Each row is one of 7 films that contain lithium, and the columns give the ionisation energy, electron affinity and minimum direct gap. The numbers are calculated, using PBEsol as implemented in Quantum ESPRESSO 7.5. These calculations use structures that were relaxed with a different method, PBE.

```
crystal           crystal structure    film  ionisation energy (eV)  electron affinity (eV)  minimum direct gap (eV)
LiSbSe2(010)                     Cm  11.4 Å                     5.0                    4.41                     0.62
Li3LaSeC(11-20)                P3m1  10.1 Å                     3.0                    1.97                     1.20
Li2ZnCdP2(11-20)                R3m   4.2 Å                     4.2                    2.84                     1.41
LiAgF2(110)                   I-42d   9.2 Å                     6.3                    4.48                     1.79
LiNO2(010)                     Imm2  12.9 Å                     7.0                    5.14                     1.86
Li2O(111)              antifluorite  13.4 Å                     4.0                    0.99                     2.99
Li2S(111)              antifluorite   9.9 Å                     4.7                    1.13                     3.57
```

If you scan the electron affinity column, the top value belongs to LiNO2(010) with 5.14 eV and the bottom value to Li2O(111) with 0.99 eV. In general, a higher ionisation energy comes with a larger electron affinity in this table, with some exceptions. One pair that breaks the pattern is Li2O(111) and Li3LaSeC(11-20). The ionisation energy of Li2O(111) is 4.0 eV and that of Li3LaSeC(11-20) is 3.0 eV, yet the electron affinity of Li2O(111), 0.99 eV, is smaller than the 1.97 eV of Li3LaSeC(11-20).